**Calculated bulk modulus and Young's modulus for crystals of space group Imm2**

We calculated the bulk modulus and Young's modulus of 12 crystals of space group Imm2 with PBE. The runs were done in VASP 6.6.1. The table below collects the results.

| crystal | bulk modulus (GPa) | Young's modulus (GPa) |
|---|---|---|
| TiMoN2 | 313.87 | 561.5 |
| LaYAl2O6 | 183.00 | 260.6 |
| TiSnP2N6 | 160.92 | 160.6 |
| Al3PN2 | 139.08 | 206.1 |
| B3SbAs2 | 118.28 | 247.6 |
| Ge2N2O | 79.15 | 131.6 |
| AlGa4P5 | 77.89 | 124.1 |
| Al3AsP2 | 77.39 | 112.3 |
| Al4GaAs2P3 | 75.13 | 111.6 |
| Ga4InP5 | 71.91 | 113.8 |
| Ga2InP3 | 69.77 | 106.8 |
| AlGa2Sb3 | 46.48 | 72.2 |

At 561.5 GPa, TiMoN2 shows the highest Young's modulus of the set. AlGa2Sb3 shows the lowest, with 72.2 GPa. In most cases, the crystals with a higher Young's modulus also have a higher bulk modulus. B3SbAs2 and TiSnP2N6 form an exception. B3SbAs2 leads in Young's modulus, with 247.6 GPa against 160.6 GPa. Its bulk modulus is lower nonetheless, with 118.28 GPa against 160.92 GPa. We separate the 5 crystals that contain gallium from the rest. Their mean Young's modulus is 105.7 GPa, against 240.0 GPa for the others.